### Single layers that contain chlorine, calculated effective electron mass, band gap and mean nearest-neighbour distance

This record gives calculated effective electron mass, band gap and mean nearest-neighbour distance for 11 single layers that contain chlorine. The calculations were run in VASP with PBEsol.

<table>
<tr><th>crystal</th><th>electron mass (mₑ)</th><th>band gap (eV)</th><th>mean nearest-neighbour distance (Å)</th></tr>
<tr><td>CdBiSe2Cl</td><td>0.16</td><td>0.8</td><td>2.572</td></tr>
<tr><td>AlCl3</td><td>1.25</td><td>5.6</td><td>2.322</td></tr>
<tr><td>ZnSiCl6</td><td>2.46</td><td>3.9</td><td>2.247</td></tr>
<tr><td>ZnPbCl6</td><td>1.43</td><td>1.8</td><td>2.462</td></tr>
<tr><td>Zn3SiPb2Cl18</td><td>1.48</td><td>1.5</td><td>2.386</td></tr>
<tr><td>MnCdBrCl3</td><td>0.90</td><td>1.8</td><td>2.566</td></tr>
<tr><td>ZnSnCl6</td><td>1.54</td><td>3.1</td><td>2.451</td></tr>
<tr><td>Zn3Si2PbCl18</td><td>1.89</td><td>1.5</td><td>2.315</td></tr>
<tr><td>NbS2Cl2</td><td>1.14</td><td>1.6</td><td>2.313</td></tr>
<tr><td>MnCdBr3Cl</td><td>0.74</td><td>1.7</td><td>2.628</td></tr>
<tr><td>CdBiS2Cl</td><td>0.20</td><td>1.3</td><td>2.502</td></tr>
</table>

The effective electron mass was largest for ZnSiCl6 (2.46 mₑ) and smallest for CdBiSe2Cl (0.16 mₑ). Crystals with a larger mean nearest-neighbour distance generally had a smaller effective electron mass. The trend did not hold for ZnSnCl6 compared with NbS2Cl2. Although ZnSnCl6 had the larger mean nearest-neighbour distance (2.451 Å versus 2.313 Å), its effective electron mass (1.54 mₑ) was larger than that of NbS2Cl2 (1.14 mₑ). A mean effective electron mass of 0.50 mₑ was found for the 4 crystals that contain cadmium, compared with 1.60 mₑ for the remainder.